For this part of the report we calculated the surface energy and minimum direct gap of 17 films with (10-10) faces using PBEsol in the unnamed plane-wave code, and the results are collected in the table.

```
crystal               crystal structure    film  surface energy (J/m²)  minimum direct gap (eV)
AlCuO2(10-10)                  P6_3/mmc  12.3 Å                   1.08                     2.03
AlN(10-10)                     wurtzite   8.1 Å                   2.29                     2.66
GaAs(10-10)                    wurtzite  13.8 Å                   0.59                     0.84
WTeO6(10-10)                        R-3   5.9 Å                   0.80                     2.00
CdS(10-10)                     wurtzite   7.1 Å                   0.38                     1.59
MgO(10-10)                     P6_3/mmc   9.1 Å                   1.15                     3.08
CdSe(10-10)                    wurtzite  14.9 Å                   0.30                     1.01
AlGa3In2N6(10-10)                  P31m  14.8 Å                   1.59                     1.24
SrNiO3(10-10)                    P6_3mc  13.9 Å                   0.64                     1.31
MgZnSe2(10-10)                     R-3m   6.6 Å                   0.52                     0.70
MgZn2Cd3O6(10-10)                  P31m  10.1 Å                   0.74                     0.94
BaNaP(10-10)                      P-62m  20.4 Å                   0.63                     0.60
GaN(10-10)                     wurtzite  11.0 Å                   1.77                     1.60
ZrSiC2(10-10)                    P6_3mc  14.3 Å                   1.03                     0.38
Mg3N2(10-10)                   P6_3/mmc   6.0 Å                   1.31                     0.46
Al2S3(10-10)                       R-3c   5.2 Å                   0.45                     2.99
Zn2CdHg3Se3S3(10-10)               P31m   6.2 Å                   0.28                     1.71
```

The highest surface energy we found belongs to AlN(10-10), at 2.29 J/m². The lowest belongs to Zn2CdHg3Se3S3(10-10), at 0.28 J/m². Comparing the surface energy with the minimum direct gap does not show a clear pattern for these crystals.